### Crystals of space group P6_3/mmc compared by density, volume per atom and band gap

The table below gives the calculated density, volume per atom and band gap of 20 crystals of space group P6_3/mmc, obtained with AM05 in VASP. The mean atomic mass is not a calculated result but follows from the formula.

```
crystal	density (g/cm³)	volume per atom (Å³)	mean atomic mass (u)	band gap (eV)
TiO2	1.82	24.23	26.62	3.29
SiO2	1.94	17.16	20.03	5.64
Si	2.32	20.06	28.09	0.49
Li3As	2.49	15.97	23.94	0.58
GeO2	2.78	20.80	34.88	2.96
Li3Sb	3.02	19.61	35.65	0.43
AlN	3.49	9.76	20.49	3.42
C	3.55	5.61	12.01	4.45
Ti2Al	4.22	16.09	40.91	0.00
MgVN2	4.78	8.96	25.82	0.00
AlCuO2	5.11	9.95	30.63	1.99
Ti2Zn	5.73	15.57	53.70	0.00
GaCuO2	6.26	10.96	41.32	0.99
MgMoN2	6.46	9.53	37.07	0.73
Nb2GaC	7.79	14.25	66.89	0.00
Co2Si	7.88	10.25	48.65	0.00
TlCuO2	8.09	15.39	74.98	0.00
Nb2SnC	8.41	15.62	79.13	0.00
Ag	10.73	16.69	107.87	0.00
Pd2Ge	10.86	14.55	95.16	0.00
```

Crystals with a higher mean atomic mass tend to have a smaller band gap. Not every pair fits. GaCuO2 has a mean atomic mass of 41.32 u and MgVN2 one of 25.82 u, yet the band gap of GaCuO2 (0.99 eV) is larger than that of MgVN2 (0.00 eV). The mean band gap is 2.48 eV for the 6 crystals that contain oxygen and 0.72 eV for the others.